The table below lists the outward shift of the neighbours and maximum shift of a host atom of 14 point defects in crystals that contain gallium, which I calculated with PBE in VASP.

<table>
<tr><th>crystal</th><th>crystal structure</th><th>defect</th><th>mean outward shift of neighbours (Å)</th><th>max. shift of a host atom (Å)</th></tr>
<tr><td>AlGaPN</td><td>P3m1</td><td>N-on-Ga antisite, cell of 36 atoms</td><td>0.3</td><td>0.525</td></tr>
<tr><td>Mg2AlGa3O8</td><td>Cm</td><td>Ga vacancy (4-fold site), cell of 27 atoms</td><td>0.2</td><td>0.259</td></tr>
<tr><td>GaSb</td><td>I-4m2</td><td>Sb-on-Ga antisite, cell of 32 atoms</td><td>0.1</td><td>0.279</td></tr>
<tr><td>Ga4As3P</td><td>P-43m</td><td>As-on-P antisite, cell of 32 atoms</td><td>0.1</td><td>0.071</td></tr>
<tr><td>GaInCdO4</td><td>Imma</td><td>Cd-on-In antisite, cell of 28 atoms</td><td>0.1</td><td>0.082</td></tr>
<tr><td>ScGaN2</td><td>Pmmn</td><td>N-on-Ga antisite, cell of 32 atoms</td><td>0.0</td><td>0.378</td></tr>
<tr><td>Al2GaInSe6</td><td>R3</td><td>Ga-on-Al antisite (site 2 of 2), cell of 40 atoms</td><td>0.0</td><td>0.047</td></tr>
<tr><td>Ga5InAs5P</td><td>Cm</td><td>P-on-Ga antisite (site 2 of 5), cell of 36 atoms</td><td>0.0</td><td>0.061</td></tr>
<tr><td>Al4GaInN6</td><td>Cm</td><td>N vacancy (site 3 of 6), cell of 35 atoms</td><td>0.0</td><td>0.073</td></tr>
<tr><td>GaInP2</td><td>R3m</td><td>P vacancy (next to 3 Ga and 1 In), +1.5% biaxial strain in the (0001) plane, cell of 27 atoms</td><td>0.0</td><td>0.770</td></tr>
<tr><td>GaAl3N4</td><td>Pmc2_1</td><td>N vacancy (site 1 of 4), cell of 31 atoms</td><td>0.0</td><td>0.130</td></tr>
<tr><td>Al2GaN3</td><td>Cm</td><td>N vacancy (site 1 of 6), cell of 35 atoms</td><td>-0.1</td><td>0.137</td></tr>
<tr><td>GaSb3Te4Se2</td><td>–</td><td>Te vacancy (site 2 of 4), sheet, cell of 19 atoms</td><td>-0.1</td><td>1.198</td></tr>
<tr><td>Al2Ga4SbAs5</td><td>P3m1</td><td>As vacancy (site 1 of 5), cell of 35 atoms</td><td>-0.3</td><td>0.365</td></tr>
</table>

The outward shifts of the neighbours show no clear dependence on the maximum shifts of a host atom in this table. I find a mean maximum shift of a host atom of 0.614 Å for the 3 crystals that contain antimony, and 0.230 Å for the rest.